Table of surface energy and mean nearest-neighbour distance for films with (010) faces

The surface energy and mean nearest-neighbour distance reported here for 12 films with (010) faces are calculated values. I obtained them with MACE-MPA-0, as implemented in MACE, and list them in the table.

```
crystal,crystal structure,film,surface energy (J/m²),mean nearest-neighbour distance (Å)
Hf2TiWC4(010),C2/m,4.8 Å,3.05,2.1305
Co4Pd(010),Immm,5.3 Å,2.27,2.4476
SiO2(010),Pna2_1,7.1 Å,1.89,1.5916
TiTaAl4(010),Amm2,3.9 Å,1.81,2.7372
MoP2(010),Cmc2_1,11.2 Å,1.28,2.2633
SnSiO4(010),Cmmm,9.8 Å,1.19,1.8658
FeSb2(010),Pnnm,13.0 Å,0.88,2.5385
YWO4(010),Cmmm,10.3 Å,0.67,2.0380
YbBiSb(010),Amm2,9.1 Å,0.60,3.1174
TeO2(010),P2_12_12_1,10.2 Å,0.32,1.8888
KCSN(010),Pbcm,9.9 Å,0.20,1.7240
In2Te2S(010),Cm,8.5 Å,0.15,2.6148
```

Across this set, the mean nearest-neighbour distance does not follow the surface energy in any clear way. I find the highest surface energy for Hf2TiWC4(010) (3.05 J/m²) and the lowest surface energy for In2Te2S(010) (0.15 J/m²).